### Calculated density and mean nearest-neighbour distance for crystals that contain titanium

This brief covers 11 crystals that contain titanium. Their density and mean nearest-neighbour distance were calculated with BLYP, run in VASP. The mean atomic mass column follows directly from each formula and was not calculated.

```json
[
  {"crystal": "HfTiSi", "structure": "P-62m", "density (g/cm³)": 7.9, "mean nearest-neighbour distance (Å)": 2.69, "mean atomic mass (u)": 84.8},
  {"crystal": "TiNb2Si2", "structure": "P4/mbm", "density (g/cm³)": 5.9, "mean nearest-neighbour distance (Å)": 2.56, "mean atomic mass (u)": 58.0},
  {"crystal": "TiNbSi", "structure": "P-62m", "density (g/cm³)": 5.6, "mean nearest-neighbour distance (Å)": 2.62, "mean atomic mass (u)": 56.3},
  {"crystal": "Sr2TiSnO6", "structure": "Pmm2", "density (g/cm³)": 5.3, "mean nearest-neighbour distance (Å)": 2.12, "mean atomic mass (u)": 43.8},
  {"crystal": "TiGe2SnO6", "structure": "P4/mmm", "density (g/cm³)": 5.2, "mean nearest-neighbour distance (Å)": 2.15, "mean atomic mass (u)": 40.8},
  {"crystal": "ZrTi3C4", "structure": "Cmmm", "density (g/cm³)": 5.2, "mean nearest-neighbour distance (Å)": 2.22, "mean atomic mass (u)": 35.4},
  {"crystal": "Sr2Ti2Sb2OF2", "structure": "I4/mmm", "density (g/cm³)": 5.0, "mean nearest-neighbour distance (Å)": 2.47, "mean atomic mass (u)": 63.2},
  {"crystal": "TiNbAl2", "structure": "P4/mmm", "density (g/cm³)": 4.7, "mean nearest-neighbour distance (Å)": 2.87, "mean atomic mass (u)": 48.7},
  {"crystal": "Ti2O3", "structure": "R-3c", "density (g/cm³)": 4.4, "mean nearest-neighbour distance (Å)": 2.04, "mean atomic mass (u)": 28.7},
  {"crystal": "Ti2AlC", "structure": "P6_3/mmc", "density (g/cm³)": 3.9, "mean nearest-neighbour distance (Å)": 2.33, "mean atomic mass (u)": 33.7},
  {"crystal": "TiSi2O6", "structure": "C222", "density (g/cm³)": 2.3, "mean nearest-neighbour distance (Å)": 1.66, "mean atomic mass (u)": 22.2}
]
```

The largest mean nearest-neighbour distance belongs to TiNbAl2 and the smallest mean nearest-neighbour distance to TiSi2O6. As a tendency, a higher mean atomic mass goes with a larger mean nearest-neighbour distance.

For Sr2TiSnO6 and Ti2AlC the order is different: Sr2TiSnO6 has the higher mean atomic mass (43.8 u versus 33.7 u), while its mean nearest-neighbour distance (2.12 Å) is smaller than that of Ti2AlC (2.33 Å). Another exception is Sr2Ti2Sb2OF2. Although it has a higher mean atomic mass than TiNbAl2 (63.2 u compared with 48.7 u), its mean nearest-neighbour distance of 2.47 Å is smaller than the 2.87 Å found for TiNbAl2. As a rule, BLYP overestimates volumes slightly, so the densities come out slightly too low.